Below are mean nearest-neighbour distance, formation energy and density for 8 crystals that contain nitrogen. They come from calculations with PBEsol, carried out in VASP 6.6.1. The mean atomic mass column comes from the formulas, not from the calculations.

```
crystal	structure	mean nearest-neighbour distance (Å)	formation energy (eV/atom)	density (g/cm³)	mean atomic mass (u)
In5As4N	I-4m2	2.513	-0.0522	5.87	88.78
Al2Ga3InSb3N3	P31m	2.174	-0.1654	5.54	65.44
Y3Ga4N7	C2/m	2.113	-0.8419	6.44	45.98
Ta2Nb3WC3N3	P31m	2.177	-0.8590	11.84	75.21
ScInN2	Pmmm	2.254	-0.9479	6.56	46.95
NaLi3ScNbN4	Pm	2.053	-0.9535	3.55	23.77
Nb4N3	I4/mmm	2.155	-1.2131	8.43	59.09
Hf2Ta3CN4	Cm	2.183	-1.3396	14.67	96.79
```

In most pairs of crystals, the one with the higher mean atomic mass also has the larger mean nearest-neighbour distance. The tendency does not hold for Al2Ga3InSb3N3 and ScInN2. Although Al2Ga3InSb3N3 has the higher mean atomic mass, 65.44 u compared with 46.95 u, its mean nearest-neighbour distance of 2.174 Å is smaller than the 2.254 Å of ScInN2.